**Crystals that contain tellurium compared by net spin moment per atom, degree of spin polarisation near the Fermi level and density of states near the Fermi level**

Using LDA in FLEUR, net spin moment per atom, degree of spin polarisation near the Fermi level and density of states near the Fermi level were calculated for 9 crystals that contain tellurium, and the table gives the results. The crystal structures were relaxed beforehand with another method, PBE+D3(BJ). Only the formula is needed for the mean atomic mass, so this column is not a calculated result.

| crystal | net moment per atom (μB) | degree of spin polarisation (%) | mean atomic mass (u) | DOS within 0.2 eV of the Fermi level (states/eV per atom) |
|---|---|---|---|---|
| LaCeTeI2 (R3m) | 0.224 | 73 | 132.09 | 1.974 |
| VSbTe4 (P-6m2) | 0.126 | 22 | 113.85 | 0.652 |
| VPt2Te2Se4 (P-3m1) | 0.162 | 70 | 112.47 | 0.503 |
| VPtTe4 (P2/m) | 0.245 | 45 | 126.07 | 0.659 |
| VGaTe4 (P-6m2) | 0.066 | 13 | 105.18 | 0.934 |
| HfVPtTe6 (P3m1) | 0.155 | 51 | 132.23 | 0.513 |
| VPtTe2Se2 (P2/m) | 0.211 | 41 | 109.86 | 0.520 |
| VSnTe4 (P3m1) | 0.240 | 52 | 113.34 | 0.789 |
| ZrHfVTe6 (P3m1) | 0.122 | 31 | 120.70 | 0.507 |

- A tendency is clear: where the net spin moment per atom is larger, the degree of spin polarisation near the Fermi level is mostly higher too.
- Compare VPtTe4 with VPt2Te2Se4: VPtTe4 has the larger net spin moment per atom, 0.245 μB against 0.162 μB, and still its degree of spin polarisation near the Fermi level (45 %) is lower than that of VPt2Te2Se4 (70 %).
- The same kind of exception occurs for VPtTe2Se2 against HfVPtTe6. With 0.211 μB, VPtTe2Se2 has the larger net spin moment per atom of the two (0.155 μB for HfVPtTe6), while its degree of spin polarisation near the Fermi level of 41 % is lower than the 51 % of HfVPtTe6.
- With 0.245 μB, VPtTe4 has the largest net spin moment per atom in the table, while VGaTe4 has the smallest, 0.066 μB.

As with any calculation of this kind, there is no indication of whether all these crystals can be made. Some exist only on paper.